## Computed surface energy, work function and density of states near the Fermi level for films that contain silicon

For 11 films that contain silicon, we calculate the surface energy, work function and density of states near the Fermi level with PBEsol, running the calculations in VASP, and collect the results in the table below.

```
crystal         crystal structure    film  surface energy (J/m²)  work function (eV)  DOS within 0.2 eV of the Fermi level (states/eV per atom)
Si5GeC2(11-20)                R3m   8.2 Å                   0.82                4.64                                                      0.162
YSi2(11-20)                P6/mmm   6.1 Å                   0.83                4.07                                                      0.388
SiGe2C(11-20)                P3m1   5.3 Å                   0.87                4.99                                                      0.521
Si5C(100)                    Imm2   5.3 Å                   1.52                5.14                                                      0.547
CoSi2(111)               fluorite   6.1 Å                   1.65                5.21                                                      0.547
CoNiSi4(100)                 Pmmn   3.8 Å                   1.74                4.71                                                      0.436
TiVSi2(100)                  Immm   6.8 Å                   2.04                4.07                                                      0.793
Ni2Si(001)                   Pnma   7.0 Å                   2.34                4.61                                                      0.498
TaWSi4(100)                  Cmmm   6.9 Å                   2.48                4.32                                                      0.720
Ta2VSi6(001)                 C222  19.4 Å                   2.59                4.06                                                      0.604
HfSi(001)                    Pnma  13.0 Å                   2.62                4.10                                                      0.609
```

Where the density of states near the Fermi level is higher, the surface energy tends to be higher too. With a density of states near the Fermi level of 0.793 states/eV per atom, TiVSi2(100) outranks Ta2VSi6(001) at 0.604 states/eV per atom. Its surface energy, however, comes out lower: 2.04 J/m² for TiVSi2(100) against 2.59 J/m² for Ta2VSi6(001).

The density of states near the Fermi level ranges from 0.162 states/eV per atom for Si5GeC2(11-20) up to 0.793 states/eV per atom for TiVSi2(100). The 3 crystals that contain carbon have a mean density of states near the Fermi level of 0.410 states/eV per atom, while the others average 0.574 states/eV per atom.